## Table of sheets that contain hafnium with their electron affinity and band gap

For 10 sheets that contain hafnium, the table gives electron affinity and band gap. Everything in it was computed with PBE0@PBE in GPAW 26.7.0. The atomic positions and cells were relaxed with r2SCAN+D3(BJ) first, and the calculations here were run on those structures.

```
crystal,form,electron affinity (eV),band gap (eV)
Hf2SeS3,single layer,4.4,2.505
Zr2Hf3SeS9,single layer,4.4,2.721
HfS2,single layer,4.4,2.897
HfSe2,4 layers,4.4,1.972
Hf2Se3S,single layer,4.3,2.148
ZrHf3Se8,single layer,4.3,2.041
HfSeS,"turned 180°, Se over Hf",4.3,2.295
Hf3Se5S,2 layers,4.3,2.140
ZrHf4Se10,single layer,4.3,2.070
HfS3,3 layers,4.1,2.727
```

The electron affinity and the band gap don't appear to be related in any obvious way here. Split the table by whether the crystals contain sulfur: the 7 that do average 2.490 eV in band gap, the others 2.028 eV.